Here we have 12 crystals of three elements, and for each one the table lists the transverse speed of sound, elastic constant C33 and basal-plane phonon-limited resistivity at 300 K, which we calculated with PBEsol in the unnamed code.

<table>
<tr><th>crystal</th><th>transverse speed of sound (km/s)</th><th>C33 (GPa)</th><th>basal-plane phonon-limited resistivity at 300 K (μΩ cm)</th></tr>
<tr><td>Sc2TeSe (R-3m)</td><td>2.6</td><td>124.24</td><td>42.5</td></tr>
<tr><td>InAgAu2 (P3m1)</td><td>1.2</td><td>174.87</td><td>9.9</td></tr>
<tr><td>ZrTaGe2 (R-3m)</td><td>2.5</td><td>178.44</td><td>46.0</td></tr>
<tr><td>TaAl2Rh (P4/mmm)</td><td>2.9</td><td>237.55</td><td>15.1</td></tr>
<tr><td>Al2CuPt (P3m1)</td><td>2.2</td><td>266.96</td><td>9.2</td></tr>
<tr><td>TiTa2N (P4/nmm)</td><td>2.4</td><td>332.70</td><td>22.2</td></tr>
<tr><td>NbMoGe4 (P4/mmm)</td><td>3.9</td><td>351.12</td><td>17.0</td></tr>
<tr><td>Ta3MoN2 (P3m1)</td><td>2.9</td><td>452.72</td><td>35.4</td></tr>
<tr><td>VMoC (P3m1)</td><td>4.5</td><td>478.81</td><td>12.3</td></tr>
<tr><td>TaNbC2 (P-3m1)</td><td>4.0</td><td>654.43</td><td>39.3</td></tr>
<tr><td>TiMo3N4 (P-3m1)</td><td>5.2</td><td>776.35</td><td>20.6</td></tr>
<tr><td>WMo3N4 (P-3m1)</td><td>4.6</td><td>819.74</td><td>11.2</td></tr>
</table>

For elastic constant C33, the two ends are WMo3N4 at 819.74 GPa and Sc2TeSe at 124.24 GPa. Now compare elastic constant C33 with transverse speed of sound: crystals with a higher elastic constant C33 mostly have a higher transverse speed of sound too.

Against the trend, Al2CuPt has a higher elastic constant C33 than Sc2TeSe, 266.96 GPa against 124.24 GPa, and a transverse speed of sound that is lower, 2.2 km/s against 2.6 km/s. For the elastic constant C33, the 5 crystals that contain molybdenum give a mean of 575.75 GPa, and all the others a mean of 281.31 GPa.